The values of shear modulus and band gap in the table come from PBE calculations in VASP on 10 crystals that contain silver. The mean atomic mass does not come from the calculations but follows from the formula.

```
crystal,structure,shear modulus (GPa),band gap (eV),mean atomic mass (u)
CoAg3,Cu3Au type,31.36,0.0,95.6
Ag3Br2Cl,P-3m1,7.86,0.7,86.5
Ag2Cl,CdI2 type,12.35,0.0,83.7
SrCoAgAs2,P4/nmm,40.08,0.0,80.9
Al2CuAg,Imm2,35.11,0.0,56.3
AgPd3,Cu3Au type,44.66,0.0,106.8
LiAg3Br4,C2/m,8.71,1.2,81.3
Cs2LaAgCl6,Fm-3m,6.10,3.6,72.5
LiAgS,half-Heusler,18.99,0.5,49.0
LiAgCl2,P3m1,5.64,2.4,46.4
```

Where the shear modulus is higher, the band gap is usually smaller. An exception is LiAg3Br4, whose shear modulus of 8.71 GPa is higher than that of Ag3Br2Cl (7.86 GPa), while its band gap, 1.2 eV, is larger than that of Ag3Br2Cl, 0.7 eV. PBE usually gives band gaps smaller than those found in measurements.